# Point defects in crystals that contain oxygen and their calculated maximum atomic spin moment and maximum gap near the Fermi level

Listed below are the calculated maximum atomic spin moment and maximum gap near the Fermi level of 11 point defects in crystals that contain oxygen. All values come from HSEsol calculations carried out in the unnamed code. The structures entering these calculations were taken from an earlier relaxation with r2SCAN.

\begin{tabular}{lrrrr}
\hline
crystal & crystal structure & defect & max. spin moment of an atom (μB) & max. gap near the Fermi level (eV) \\
\hline
LaYO3 & P-3m1 & Ba-doped, cell of 30 atoms & 0.20 & 4.688 \\
ZrHfTi2O8 & Cmm2 & Bi-doped, cell of 48 atoms & 0.13 & 1.606 \\
NaReO4 & I4\_1/a & 12.5\% N & 0.53 & 2.098 \\
NaTi2BiO6 & R3 & Sb-doped, cell of 40 atoms & 0.18 & 3.315 \\
BiFeO3 & R3c & Bi-on-Fe antisite, cell of 30 atoms & 3.91 & 2.270 \\
ScInSi2O7 & C2 & In interstitial, cell of 34 atoms & 0.07 & 1.969 \\
ZrO2 & I4\_1/amd & P-doped, cell of 30 atoms & 0.40 & 1.863 \\
Si2GeO6 & C2 & Ge vacancy, cell of 35 atoms & 0.69 & 3.025 \\
Al3GaO6 & Cm & Al vacancy (site 2 of 3), cell of 29 atoms & 0.75 & 2.987 \\
Zr2HfTiO8 & I-42m & V-doped, cell of 60 atoms & 0.93 & 3.316 \\
La2O3 & Ia-3 & La vacancy (site 2 of 2), cell of 39 atoms & 0.26 & 4.520 \\
\hline
\end{tabular}

There is no clear tendency linking the maximum atomic spin moment to the maximum gap near the Fermi level here. The maximum gap near the Fermi level is largest for Ba-doped LaYO3, at 4.688 eV, and smallest for Bi-doped ZrHfTi2O8, at 1.606 eV.